This table holds the band gaps for 13 crystals that contain sodium. None of it is measured: the numbers were computed with PBE, using ABINIT. Keep in mind that the geometries were taken from a PBEsol relaxation done beforehand. No calculation is needed for the mean atomic mass: it follows from the chemical formula.

| crystal | structure | mean atomic mass (u) | band gap (eV) |
|---|---|---|---|
| NaPb3 | Cu3Au type | 161 | 0.00 |
| Na2Pt | P6_3/mmc | 80 | 0.00 |
| Na2Ag2TeSe | P4mm | 78 | 0.17 |
| NaSb | P4/mmm | 72 | 0.00 |
| NaInBrCl | P4mm | 63 | 2.14 |
| NaInO | P4/mmm | 51 | 0.00 |
| Na3Sb | P6_3/mmc | 48 | 0.44 |
| NaHgH3 | cubic perovskite | 45 | 0.00 |
| Na2HfMoO6 | R3 | 42 | 1.90 |
| NaRhO2 | R-3m | 39 | 1.28 |
| NaNbO3 | R3c | 33 | 2.73 |
| Na2O | antifluorite | 21 | 2.01 |
| NaHS | P2_1/m | 19 | 3.28 |

There is a rough trend in the table: a higher mean atomic mass mostly comes with a smaller band gap. An exception to watch for is Na2Ag2TeSe. Its mean atomic mass of 78 u is above the 51 u of NaInO, and still its band gap (0.17 eV) is larger than that of NaInO (0.00 eV).